Calculated band gap and electron affinity of films that contain aluminium

The table reports band gap and electron affinity for 8 films that contain aluminium. These values were not measured but calculated, with PBE+D3 in CP2K. Prior to these calculations, the structures were relaxed with PBEsol.

| crystal | crystal structure | film | band gap (eV) | electron affinity (eV) |
|---|---|---|---|---|
| AlB2PN2(100) | Imm2 | 5.3 Å | 0.4 | 4.103 |
| Al2BP3(100) | I-4m2 | 3.6 Å | 1.5 | 4.073 |
| Al2SbAs(11-20) | P3m1 | 10.4 Å | 1.1 | 3.996 |
| Al2PN(11-20) | R3m | 6.9 Å | 1.4 | 3.914 |
| AlIn2Sb3(100) | I-4m2 | 9.1 Å | 0.7 | 3.872 |
| AlGaO3(100) | C2/m | 11.7 Å | 3.1 | 3.710 |
| LaAlO3(11-20) | R-3c | 10.7 Å | 3.6 | 2.594 |
| CaLiAlF6(11-20) | P312 | 7.5 Å | 6.3 | 2.332 |

An inverse relation between band gap and electron affinity is seen: the crystals with a larger band gap mostly show a smaller electron affinity. An exception to this tendency is provided by Al2BP3(100) and AlIn2Sb3(100): Al2BP3(100) has the larger band gap of the two (1.5 eV against 0.7 eV), yet its electron affinity (4.073 eV) is larger than that of AlIn2Sb3(100) (3.872 eV). Values of the electron affinity range from 2.332 eV for CaLiAlF6(11-20) to 4.103 eV for AlB2PN2(100).